Below are work function and mean nearest-neighbour distance for 12 films with (100) faces. All numbers come from our own r2SCAN calculations in the unnamed plane-wave code.

| crystal | crystal structure | film | work function (eV) | mean nearest-neighbour distance (Å) |
|---|---|---|---|---|
| Ni2SiGe(100) | P2_1 | 9.2 Å | 4.704 | 2.328 |
| NiGe(100) | – | 8 Å, Ge at the surface | 4.786 | 2.345 |
| Al2Ru(100) | Fddd | 3.5 Å | 3.763 | 2.354 |
| AlCu(100) | C2/m | 13.9 Å | 3.992 | 2.450 |
| BaPt4Si4(100) | I4/m | 4.2 Å | 4.521 | 2.462 |
| ThRu2Ge2(100) | I4/mmm | 6.4 Å | 4.126 | 2.559 |
| Cu2SnTe3(100) | Imm2 | 8.6 Å | 5.123 | 2.569 |
| TaMo(100) | Cmmm | 6.5 Å | 3.839 | 2.628 |
| HfTi2Si3(100) | – | 11 Å, Hf at the surface | 3.483 | 2.672 |
| Hf2Si(100) | I4/mcm | 6.5 Å | 2.869 | 2.680 |
| BaAgAuGe2(100) | – | 9 Å, Au at the surface | 3.772 | 2.735 |
| Ba2Sr2P2O(100) | I4/mmm | 7.2 Å | 2.521 | 2.763 |

The mean nearest-neighbour distance and the work function tend to move in opposite directions: a larger mean nearest-neighbour distance usually comes with a smaller work function. Compare Cu2SnTe3(100) with Al2Ru(100): the mean nearest-neighbour distance of Cu2SnTe3(100) is larger (2.569 Å against 2.354 Å), and still its work function is larger, at 5.123 eV against 3.763 eV. One more counterexample comes from BaAgAuGe2(100) and HfTi2Si3(100). For mean nearest-neighbour distance, we get 2.735 Å for BaAgAuGe2(100) and 2.672 Å for HfTi2Si3(100). For work function, we get 3.772 eV for BaAgAuGe2(100) and 3.483 eV for HfTi2Si3(100). So BaAgAuGe2(100) has the larger mean nearest-neighbour distance but the larger work function. For the mean nearest-neighbour distance, Ba2Sr2P2O(100) leads the table with 2.763 Å, and Ni2SiGe(100) comes last with 2.328 Å.